### Calculated density and density of states near the Fermi level for elemental crystals

I ran revPBE calculations in ABINIT for 14 elemental crystals, and the table collects the resulting density and density of states near the Fermi level.

```
crystal	density (g/cm³)	DOS within 0.2 eV of the Fermi level (states/eV per atom)
Pt (fcc)	20.434	1.928
Ta (Pm-3n)	15.872	0.924
Ta (fcc)	15.771	1.229
Bi (Pm-3m)	9.655	0.590
Nb (hcp)	8.152	1.435
Cd (hcp)	7.821	0.361
Zr (hcp)	6.362	1.071
Ti (hcp)	4.471	1.100
Y (hcp)	4.365	1.991
Ba (bcc)	3.407	1.322
Sc (hcp)	2.937	2.082
Si (Pm-3m)	2.844	0.435
Al (hcp)	2.700	0.426
Li (fcc)	0.546	0.499
```

If I sort the table by density, Pt comes out on top at 20.434 g/cm³ and Li at the bottom at 0.546 g/cm³. There is no obvious pattern connecting the density with the density of states near the Fermi level in this set.